### Table of minimum direct gap and density for crystals that contain strontium

Below are 11 crystals that contain strontium with their minimum direct gap and density. The values come from calculations with TPSS, run in VASP 6.6.1.

```
crystal             structure  minimum direct gap (eV)  density (g/cm³)
SrCd2As2                P-3m1                    0.226              5.9
Sr2ZnN2                I4/mmm                    0.754              4.6
Sr2TiPbO6              P4/mmm                    1.020              6.3
Sr2Cu2SeSF2              P4mm                    1.484              5.3
Sr2HfTiO6               Fm-3m                    2.570              6.3
BaSrHfTiO6               Pmm2                    2.599              6.7
BaSrTiSnO6               Pmm2                    3.097              6.1
Sr2Li2SeSF2              P4mm                    3.424              3.8
CsSrI3       cubic perovskite                    4.262              3.6
SrHfO3                   R-3c                    4.315              7.6
BaSrF4                 P4/mmm                    7.108              4.5
```

- No clear link between density and minimum direct gap appears in these data.
- At 7.6 g/cm³, the density of SrHfO3 is the highest here. The density of CsSrI3, 3.6 g/cm³, is the lowest.
- Of these crystals, 5 contain oxygen. Their mean density is 6.6 g/cm³, against 4.6 g/cm³ for the others.